Below you'll find 13 crystals of four elements with their band gap, density and c/a ratio. These are calculated values. The method was PBEsol, run in the unnamed code.

| crystal | band gap (eV) | density (g/cm³) | c/a |
|---|---|---|---|
| CuBiSeO (P4/nmm) | 0.31 | 9.0 | 2.283 |
| Ba2CuHgO4 (P4/mmm) | 0.00 | 7.1 | 2.479 |
| Tl2HgSiSe4 (I-42m) | 0.64 | 7.6 | 0.843 |
| Ba2TaBiO6 (R-3) | 2.46 | 8.1 | 2.403 |
| LuNi2B2C (I4/mmm) | 0.00 | 8.8 | 3.059 |
| BaAg2GeS4 (I-42m) | 0.48 | 5.1 | 1.197 |
| AlZnInO4 (R3m) | 1.80 | 5.7 | 7.867 |
| Zn3InGaO6 (R3m) | 1.00 | 6.1 | 12.577 |
| LaFeAsO (P4/nmm) | 0.00 | 7.1 | 2.137 |
| LaZnSbO (P4/nmm) | 0.00 | 6.9 | 2.250 |
| InGaZnO4 (R3m) | 1.17 | 6.4 | 7.769 |
| Cu2ZnSnS4 (I-4) | 0.11 | 4.7 | 2.001 |
| YNi2B2C (I4/mmm) | 0.00 | 6.3 | 2.950 |

The highest density belongs to CuBiSeO, with 9.0 g/cm³. The lowest belongs to Cu2ZnSnS4, with 4.7 g/cm³. Knowing the band gap of a crystal here tells you little about its density. 5 crystals in the table contain zinc. Their mean density is 6.0 g/cm³, against 7.4 g/cm³ for the others.